Comparing crystals that contain tellurium by minimum direct gap, mean nearest-neighbour distance and formation energy

Here are 12 crystals that contain tellurium, each with its minimum direct gap, mean nearest-neighbour distance and formation energy as calculated using rev-vdW-DF2 in VASP 6.6.1.

| crystal | structure | minimum direct gap (eV) | mean nearest-neighbour distance (Å) | formation energy (eV/atom) |
|---|---|---|---|---|
| Ge2BiSb3Te8 | Pm | 0.3 | 2.9840 | −0.125 |
| Sb2TeSe2 | R3m | 0.3 | 2.9318 | −0.234 |
| Sb4Te4SeS | Cm | 0.3 | 2.9191 | −0.169 |
| Mg4Te3Se | P4mm | 1.8 | 2.7697 | −0.880 |
| W4Te7Se | P3m1 | 0.7 | 2.7071 | −0.102 |
| ZnTe | zinc blende | 1.0 | 2.6574 | −0.422 |
| Mo4Te5Se3 | Pm | 0.9 | 2.6243 | −0.397 |
| Ga3In3Te2Se4 | Cm | 0.3 | 2.5909 | −0.420 |
| Mo2Te3S | Cm | 1.0 | 2.5715 | −0.424 |
| GaAsP2Te6 | P2_1 | 0.3 | 2.5685 | 0.103 |
| Mo2TeS3 | Pmn2_1 | 0.6 | 2.4606 | −0.817 |
| Hg4TeSO8 | P2 | 1.4 | 1.8335 | −0.824 |

For formation energy, GaAsP2Te6 sits at the upper end of the table with 0.103 eV/atom and Mg4Te3Se at the lower end with −0.880 eV/atom. Where the formation energy is higher, the minimum direct gap is usually smaller. The trend is not without exceptions. The formation energy of W4Te7Se is higher than that of Ga3In3Te2Se4, −0.102 eV/atom compared with −0.420 eV/atom, but the minimum direct gap of W4Te7Se is larger: 0.7 eV against 0.3 eV. The same thing happens with ZnTe and Mo2TeS3, whose formation energies are −0.422 eV/atom and −0.817 eV/atom respectively. Despite the higher formation energy, ZnTe ends up with a minimum direct gap of 1.0 eV, which is larger than the 0.6 eV of Mo2TeS3. A mean formation energy of −0.176 eV/atom for the 3 crystals that contain antimony compares with −0.465 eV/atom for all the others.